Crystals of space group I4/mcm and their band gaps

We calculated the band gaps of 8 crystals of space group I4/mcm with WC, using GPAW, and collected the results in the table. The crystal structures were relaxed beforehand with another method, PBEsol. The mean atomic mass column needs no calculation of the crystal. The formula fixes it.

| crystal | mean atomic mass (u) | band gap (eV) |
|---|---|---|
| K3ZnH5 | 20.86 | 3.6 |
| Al2Cu | 39.17 | 0.0 |
| YAlO3 | 32.78 | 3.6 |
| SrHfO3 | 62.82 | 4.1 |
| LuAlO3 | 49.99 | 4.0 |
| SrTaNO2 | 62.91 | 0.8 |
| CsPbBr3 | 115.96 | 1.6 |
| AlGaO3 | 28.94 | 0.5 |

In this table, mean atomic mass and band gap show no clear relation.